### Sheets that contain aluminium: in-plane Young's modulus, mean nearest-neighbour distance and band gap

We calculated the in-plane Young's modulus, mean nearest-neighbour distance and band gap of 9 sheets that contain aluminium. The method was PBE, and the runs were done in the unnamed code.

```
crystal      in-plane Young's modulus (N/m)  mean nearest-neighbour distance (Å)  band gap (eV)
AlInTe2                                46.1                                2.737           1.46
Al3GaIn2Te6                            48.7                                2.662           1.60
Al2TeSe                                59.9                                2.571           1.70
Al3Ga2InTe6                            51.6                                2.631           1.75
AlGaTe2                                54.7                                2.602           1.80
Al2SeS                                 73.3                                2.400           2.03
Al4Ga2Se3S3                            70.9                                2.391           2.13
AlGa5Se3S3                             70.7                                2.412           2.13
AlGaSeS                                70.2                                2.393           2.19
```

The mean nearest-neighbour distance and the band gap tend to go opposite ways. A larger mean nearest-neighbour distance usually comes with a smaller band gap. There can be exceptions. Compare Al3Ga2InTe6 with Al2TeSe. The mean nearest-neighbour distance is 2.631 Å for Al3Ga2InTe6 and 2.571 Å for Al2TeSe. The band gap is 1.75 eV for Al3Ga2InTe6 and 1.70 eV for Al2TeSe. So here the trend breaks, since the band gap of Al3Ga2InTe6 is larger.